The table lists 9 crystals that contain titanium with their shear modulus, density and bulk modulus, calculated with SevenNet-0 in SevenNet 0.13.0.

```
crystal      structure  shear modulus (GPa)  density (g/cm³)  bulk modulus (GPa)
TiTaMo2           Imm2                 37.4             10.6               207.3
HfTiMo2N4         Pmm2                 91.5              9.4               290.0
Ti2IrRuO8         Cmm2                 65.0              6.5               222.2
Ti3Co3Si2Ge      P-62m                 53.9              6.2               179.1
La2ScTiO6       P4/mmm                 52.6              6.0               155.4
HfTi2NbO8         Cmm2                 80.4              5.9               199.2
Ti2NbAl5Co4         Pm                 42.0              5.6               143.3
BaSr2Ti3O9       P-3m1                 98.2              5.3               163.9
KLaTi2O6          Pmm2                 68.4              5.0               112.2
```

The bulk modulus and the density tend to rise together: a higher bulk modulus usually means a higher density. For HfTiMo2N4 and TiTaMo2, the bulk modulus is 290.0 GPa and 207.3 GPa, and the density is 9.4 g/cm³ and 10.6 g/cm³. Here the crystal with the higher bulk modulus has the lower density, against the tendency. A mean density of 5.7 g/cm³ holds for the 5 crystals that contain oxygen, against 8.0 g/cm³ for the rest.